Below are the electron affinity, mean nearest-neighbour distance and surface energy of 8 films with (10-10) faces. All values were calculated at the r2SCAN level with VASP 6.6.1.

| crystal | crystal structure | film | electron affinity (eV) | mean nearest-neighbour distance (Å) | surface energy (J/m²) |
|---|---|---|---|---|---|
| ZrSiC2(10-10) | P6_3mc | 8.5 Å | 2.781 | 1.92 | 1.309 |
| AlInO3(10-10) | P6_3/mmc | 11.4 Å | 3.871 | 1.91 | 1.169 |
| YAuO2(10-10) | P6_3/mmc | 9.2 Å | 2.586 | 2.07 | 0.824 |
| CdS(10-10) | NiAs type | 13.2 Å | 5.015 | 2.70 | 0.589 |
| Cd2SeS(10-10) | P6_3mc | 7.3 Å | 4.449 | 2.51 | 0.420 |
| Cs3BrCl2(10-10) | P-3m1 | 8.6 Å | 1.201 | 3.29 | 0.288 |
| Cd3TeSe2(10-10) | P6_3mc | 7.6 Å | 4.122 | 2.64 | 0.263 |
| Cs2ScCoBr6(10-10) | P-3m1 | 13.1 Å | 2.353 | 2.86 | 0.117 |

At the upper end of the mean nearest-neighbour distance values is Cs3BrCl2(10-10) with 3.29 Å. At the lower end is AlInO3(10-10) with 1.91 Å. There is a general tendency for the surface energy to be lower in crystals whose mean nearest-neighbour distance is larger, with some departures. This does not hold for ZrSiC2(10-10) and AlInO3(10-10). Although the mean nearest-neighbour distance of ZrSiC2(10-10) is larger (1.92 Å compared with 1.91 Å), its surface energy is higher (1.309 J/m² compared with 1.169 J/m²).